Point defects in crystals that contain phosphorus compared by maximum gap near the Fermi level, distance to the site's neighbours and change in volume per atom

Here 11 point defects in crystals that contain phosphorus are set side by side by their maximum gap near the Fermi level, distance to the site's neighbours and change in volume per atom. Every value was computed with LDA using CP2K 2026.2.

| crystal | crystal structure | defect | max. gap near the Fermi level (eV) | mean distance to neighbours (Å) | change in volume (%) |
|---|---|---|---|---|---|
| AlBPN | P-6m2 | 25% Ti, +1.5% biaxial strain in the (0001) plane | 0.497 | 1.8878 | -5.722 |
| Al4AsP3 | Pm | 6.25% Zn | 1.591 | 2.3613 | -0.312 |
| B5As2P3 | Imm2 | 16.7% S | 0.888 | 1.9908 | -0.124 |
| B6P5N | Cm | 20% S | 0.553 | 1.9839 | 0.008 |
| AlIn3As2P2 | Pmm2 | Si-doped, cell of 32 atoms | 0.456 | 2.5249 | 0.409 |
| AlGaIn2P4 | P-4m2 | 12.5% Sn | 1.086 | 2.5264 | 0.496 |
| GaP | zinc blende | 3.7% Bi | 1.252 | 2.5638 | 1.698 |
| CdGeP2 | I-42d | 25% In | 0.542 | 2.5386 | 1.871 |
| Al2Ga2AsP3 | Amm2 | 25% Cd | 1.007 | 2.4695 | 2.312 |
| Al2InAsP2 | Cm | 25% Se | 0.682 | 2.5999 | 2.676 |
| Al2BAsP2 | I-4m2 | Ge-doped, cell of 30 atoms | 0.585 | 2.4655 | 3.339 |

As a rule, crystals with a larger distance to the site's neighbours here also have a larger change in volume per atom, though the pattern is not without exceptions. Not every crystal follows suit. Although GaP with 3.7% Bi exceeds Ge-doped Al2BAsP2 in distance to the site's neighbours, with 2.5638 Å against 2.4655 Å, its change in volume per atom of 1.698 % is smaller than that of Ge-doped Al2BAsP2, which is 3.339 %. A second exception involves Al4AsP3 with 6.25% Zn and B6P5N with 20% S: Al4AsP3 with 6.25% Zn has the larger distance to the site's neighbours, 2.3613 Å against 1.9839 Å, yet its change in volume per atom is smaller, at -0.312 % compared with 0.008 % for B6P5N with 20% S.